Using GPAW and PBE, we calculated the minimum direct gap and mean nearest-neighbour distance for 8 crystals of space group R3m, and the table shows the results.

| crystal | minimum direct gap (eV) | mean nearest-neighbour distance (Å) |
|---|---|---|
| PbTiO3 | 2.5 | 1.993 |
| Sc2CS | 0.8 | 2.217 |
| Al2BiSb | 0.3 | 2.718 |
| HgPbSeS | 0.8 | 2.727 |
| Tl3AsSe3 | 0.9 | 2.753 |
| GeSnSe2 | 0.3 | 2.798 |
| Tl3BiSe3 | 1.0 | 2.897 |
| BaSrAsI | 1.5 | 3.281 |

There is no clear trend linking mean nearest-neighbour distance and minimum direct gap among these crystals.